For 9 crystals of space group Pm, the formation energies were calculated with PBEsol using GPAW 26.7.0 and are given below. The mean atomic mass is derived from the composition and does not depend on the calculations.

| crystal | mean atomic mass (u) | formation energy (eV/atom) |
|---|---|---|
| Fe3CoB4 | 34 | -0.428 |
| ZrTi3Si3Ge | 49 | -0.825 |
| Ni3Pt3Si5Ge | 81 | -0.518 |
| Cs4Sn4Br5Cl7 | 83 | -1.436 |
| NiPd3Ge4 | 84 | -0.467 |
| Al3In3Sb5As | 92 | -0.120 |
| Cu3Ag7Pd2Sn4 | 102 | -0.097 |
| Au2P3TeI2 | 109 | 0.010 |
| Hg3Pt3Sn2 | 178 | -0.202 |

- Crystals with a higher formation energy mostly have a higher mean atomic mass as well.
- Fe3CoB4 and Cs4Sn4Br5Cl7 run against this tendency. The formation energy is -0.428 eV/atom for Fe3CoB4 and -1.436 eV/atom for Cs4Sn4Br5Cl7, but the mean atomic mass of Fe3CoB4, 34 u, is lower than that of Cs4Sn4Br5Cl7, 83 u.
- Cu3Ag7Pd2Sn4 is also an exception: its formation energy is higher than that of Hg3Pt3Sn2 (-0.097 eV/atom against -0.202 eV/atom), yet its mean atomic mass is lower (102 u against 178 u).

The calculations leave open whether all of these crystals can be made. Some of them have only been proposed on paper.